Mean nearest-neighbour distance, density of states near the Fermi level and work function of films that contain vanadium

Below are 18 films that contain vanadium with their mean nearest-neighbour distance, density of states near the Fermi level and work function, each calculated with PBEsol using GPAW.

```
crystal         crystal structure                     film  mean nearest-neighbour distance (Å)  DOS within 0.2 eV of the Fermi level (states/eV per atom)  work function (eV)
Ta2V(001)                    Fmmm                    6.6 Å                               2.6208                                                       1.30               4.904
Zr5Ti3V2(100)                   –    8 Å, V at the surface                               2.7815                                                       1.22               3.475
TiVNiGe(100)               Pmn2_1                    4.2 Å                               2.3799                                                       1.20               4.638
TaVRu2(110)                P4/mmm                    8.3 Å                               2.5578                                                       1.10               4.802
V2W3(110)                    C2/m                    8.2 Å                               2.5160                                                       0.94               4.507
Ta2VW3(010)                  Cmmm                    6.8 Å                               2.6818                                                       0.94               4.913
VAlFeCo(110)                F-43m                    6.0 Å                               2.3902                                                       0.84               4.798
TaVP2(100)                   Imm2                    6.4 Å                               2.3526                                                       0.81               4.831
TaV3C2(10-10)                   –  10 Å, Ta at the surface                               2.0099                                                       0.74               3.829
VWSi4(010)                   Cmmm                    7.8 Å                               2.5057                                                       0.64               4.342
VMoGe4(100)                P2_1/m                   18.9 Å                               2.5515                                                       0.64               4.761
Ta2VC3(001)                  Immm                    9.2 Å                               2.1148                                                       0.56               4.049
VGe2Sb(11-20)                 R3m                    5.4 Å                               2.5150                                                       0.52               4.275
Ta2NbV2C5(001)               Immm                    7.7 Å                               2.1188                                                       0.52               4.238
V2Co3Si4(111)                   –    9 Å, V at the surface                               2.2968                                                       0.48               3.327
VO2(100)                        –   11 Å, O at the surface                               1.8460                                                       0.46               5.750
VReB4(11-20)                P-6m2                    8.6 Å                               1.8645                                                       0.45               4.553
Ti3V2C5(001)                    –   11 Å, V at the surface                               2.0348                                                       0.30               4.274
```

As a rule, a larger mean nearest-neighbour distance goes with a higher density of states near the Fermi level in this table. VMoGe4(100) runs against this: its mean nearest-neighbour distance is larger than that of TiVNiGe(100) (2.5515 Å against 2.3799 Å), but its density of states near the Fermi level is lower (0.64 states/eV per atom against 1.20 states/eV per atom). VGe2Sb(11-20) and TaV3C2(10-10) also deviate. The mean nearest-neighbour distance of VGe2Sb(11-20) is larger (2.5150 Å against 2.0099 Å), but its density of states near the Fermi level, 0.52 states/eV per atom, is lower than the 0.74 states/eV per atom of TaV3C2(10-10).